Volume per atom and band gap of crystals that contain scandium

This table gives volume per atom and band gap for 10 crystals that contain scandium. The values are not measured. They were calculated with PBEsol, using VASP. The mean atomic mass follows from the chemical formula alone, so it is not a calculated result.

| crystal | mean atomic mass (u) | volume per atom (Å³) | band gap (eV) |
|---|---|---|---|
| Sr2ScBiO6 (R-3) | 53 | 13.8 | 2.15 |
| Sc2GeTe2Se2 (R3m) | 82 | 27.0 | 0.00 |
| ScPdAs (half-Heusler) | 75 | 18.5 | 0.50 |
| YSc3Al2N6 (C2/m) | 30 | 10.9 | 0.39 |
| ScZrTaV (Pmm2) | 92 | 18.5 | 0.00 |
| LaScB2O6 (R-3) | 30 | 11.7 | 4.74 |
| NaSc2CuTe4 (P4/mmm) | 86 | 24.7 | 0.00 |
| Sc2Al2GaN5 (Imm2) | 28 | 12.1 | 2.48 |
| Sc3Ga2N5 (I4/mmm) | 34 | 10.6 | 0.32 |
| ScCuTeS (Pmm2) | 67 | 20.7 | 0.00 |

When the crystals are compared by mean atomic mass, those with a higher mean atomic mass mostly have a smaller band gap. The tendency does not hold for Sr2ScBiO6 and YSc3Al2N6. For Sr2ScBiO6, the mean atomic mass is 53 u and the band gap is 2.15 eV. For YSc3Al2N6, they are 30 u and 0.39 eV. So Sr2ScBiO6 has the higher mean atomic mass but the larger band gap. The 3 crystals that contain tellurium have a mean band gap of 0.00 eV. The mean for the other crystals is 1.51 eV.